### Comparison of crystals that contain potassium by calculated net spin moment per atom, mean nearest-neighbour distance and density

For 11 crystals that contain potassium, the net spin moment per atom, mean nearest-neighbour distance and density were calculated with PBE using VASP, and the results are given in the table. Unlike the other quantities, the mean atomic mass was not calculated but derived from the formula.

\begin{tabular}{lrrrr}
\hline
crystal & net moment per atom (μB) & mean nearest-neighbour distance (Å) & density (g/cm³) & mean atomic mass (u) \\
\hline
KDyS2 (R-3m) & 1.25 & 2.8850 & 4.19 & 66.43 \\
KNdO2 (R-3m) & 0.75 & 2.5172 & 5.02 & 53.83 \\
KCrSe2 (R-3m) & 0.75 & 2.7586 & 4.32 & 62.26 \\
K4MnZnTe4 (I222) & 0.50 & 3.0659 & 3.53 & 78.71 \\
Rb3KNi2O4 (Amm2) & 0.40 & 2.1673 & 3.44 & 47.69 \\
K2ReCl6 (Fm-3m) & 0.33 & 2.6379 & 3.11 & 53.01 \\
K2NaMoF6 (Fm-3m) & 0.30 & 2.2820 & 3.20 & 31.11 \\
K2FeAgH6 (P4/mmm) & 0.22 & 1.9369 & 3.32 & 24.80 \\
K2VTlF6 (Fm-3m) & 0.20 & 2.2824 & 3.87 & 44.75 \\
KCoO2 (I-42d) & 0.00 & 2.0734 & 3.57 & 32.51 \\
KNiO2 (I-42d) & 0.00 & 2.0737 & 3.50 & 32.45 \\
\hline
\end{tabular}

Crystals with a larger net spin moment per atom tend to have a higher mean atomic mass as well. An exception to this tendency is provided by K2FeAgH6 and KCoO2: K2FeAgH6 has the larger net spin moment per atom of the two (0.22 μB against 0.00 μB), yet its mean atomic mass (24.80 u) is lower than that of KCoO2 (32.51 u).